### Silicon vacancies compared by outward shift of the neighbours and maximum shift of a host atom

We start from 7 silicon vacancies. For each of them the table gives the outward shift of the neighbours and maximum shift of a host atom, calculated at the PET-OMat-S level with UPET 0.3.1.

| crystal | crystal structure | defect | mean outward shift of neighbours (Å) | max. shift of a host atom (Å) |
|---|---|---|---|---|
| Co2SiO4 | spinel | Si vacancy, cell of 27 atoms | 0.380 | 0.4 |
| ZrSi2Ge3N8 | R-3m | Si vacancy, cell of 27 atoms | 0.255 | 0.3 |
| SiC | P3m1 | Si vacancy (site 3 of 5), cell of 39 atoms | 0.212 | 0.2 |
| AlSiP3 | Pnma | Si vacancy, cell of 39 atoms | 0.210 | 0.5 |
| HfSiO4 | I4_1/a | Si vacancy, cell of 23 atoms | 0.190 | 0.2 |
| V3Si | Pm-3n | Si vacancy, cell of 31 atoms | -0.007 | 0.0 |
| NbW2MoSi8 | P2/m | Si vacancy (next to 2 Mo, 5 Si and 3 W), cell of 23 atoms | -0.027 | 0.1 |

The maximum shift of a host atom is largest for the Si vacancy in AlSiP3, at 0.5 Å, and smallest for the Si vacancy in V3Si, at 0.0 Å. In most cases, the crystal with the larger outward shift of the neighbours also has the larger maximum shift of a host atom. The Si vacancy in ZrSi2Ge3N8 and the Si vacancy in AlSiP3 go against this. The outward shift of the neighbours is larger for the Si vacancy in ZrSi2Ge3N8 (0.255 Å) than for the Si vacancy in AlSiP3 (0.210 Å), whereas the maximum shift of a host atom of the Si vacancy in ZrSi2Ge3N8, 0.3 Å, is smaller than that of the Si vacancy in AlSiP3, 0.5 Å. Compare the Si vacancy in SiC and the Si vacancy in AlSiP3. The outward shift of the neighbours hardly differs (0.212 Å against 0.210 Å), while the maximum shift of a host atom differs clearly (0.2 Å against 0.5 Å).